Calculated surface energy, net spin moment per atom and mean nearest-neighbour distance of films with (11-20) faces

For each of 6 films with (11-20) faces, the surface energy, net spin moment per atom and mean nearest-neighbour distance were calculated with PBEsol using VASP 6.6.1 and are given in the table below.

| crystal | crystal structure | film | surface energy (J/m²) | net moment per atom (μB) | mean nearest-neighbour distance (Å) |
|---|---|---|---|---|---|
| Ce2AsP(11-20) | R-3m | 4.1 Å | 1.35 | 0.47 | 2.726 |
| Ni(11-20) | hcp | 4.9 Å | 2.68 | 0.70 | 2.365 |
| FeMo2(11-20) | CdI2 type | 6.5 Å | 2.89 | 0.80 | 2.576 |
| CoPt(11-20) | R-3m | 5.3 Å | 2.37 | 1.16 | 2.470 |
| MnCdTe2(11-20) | P3m1 | 9.0 Å | 0.29 | 1.25 | 2.689 |
| Cr3Te2Se(11-20) | P-6m2 | 7.6 Å | 0.45 | 1.98 | 2.636 |

Sorting by mean nearest-neighbour distance shows a tendency: a larger mean nearest-neighbour distance is usually paired with a lower surface energy. Compare Ce2AsP(11-20) and MnCdTe2(11-20). The mean nearest-neighbour distance is 2.726 Å for Ce2AsP(11-20) and 2.689 Å for MnCdTe2(11-20), and the surface energy is 1.35 J/m² for Ce2AsP(11-20) and 0.29 J/m² for MnCdTe2(11-20). The crystal with the larger mean nearest-neighbour distance thus has the higher surface energy, against the tendency. The mean nearest-neighbour distance ranges from 2.365 Å for Ni(11-20) to 2.726 Å for Ce2AsP(11-20).